# Computed mean nearest-neighbour distance, effective electron mass and density of crystals of space group Cm

For 11 crystals of space group Cm we calculated the mean nearest-neighbour distance, effective electron mass and density with r2SCAN+D3(BJ) in VASP, and the table collects the results.

```
crystal	mean nearest-neighbour distance (Å)	electron mass (mₑ)	density (g/cm³)
Bi3SbS6	2.5749	0.28	6.1
In6TeSe2S3	2.5836	0.15	5.1
Ti2Sn3Se5S5	2.5272	0.99	4.8
WMoSe2S2	2.4407	0.57	7.2
AlGaB2N4	1.6640	0.66	4.4
Al3B3PN5	1.6012	0.76	2.4
GaAlN2	1.8963	0.26	4.8
Bi3SbTe6	3.0620	0.12	7.3
In5BiS9	2.5557	0.52	5.1
Pt2Sn2SeS7	2.4532	0.52	5.9
AlB7N8	1.4570	1.47	2.3
```

As a rough pattern, crystals with a higher density also tend to have a larger mean nearest-neighbour distance, though not every pair follows it. Not every pair fits. For WMoSe2S2 the density is 7.2 g/cm³ and for In6TeSe2S3 it is 5.1 g/cm³, so WMoSe2S2 is ahead there. Its mean nearest-neighbour distance, however, is smaller: 2.4407 Å for WMoSe2S2, 2.5836 Å for In6TeSe2S3. Group the crystals into those that contain boron, 3 of them, and the others. The mean density is 3.0 g/cm³ for the first group and 5.8 g/cm³ for the second.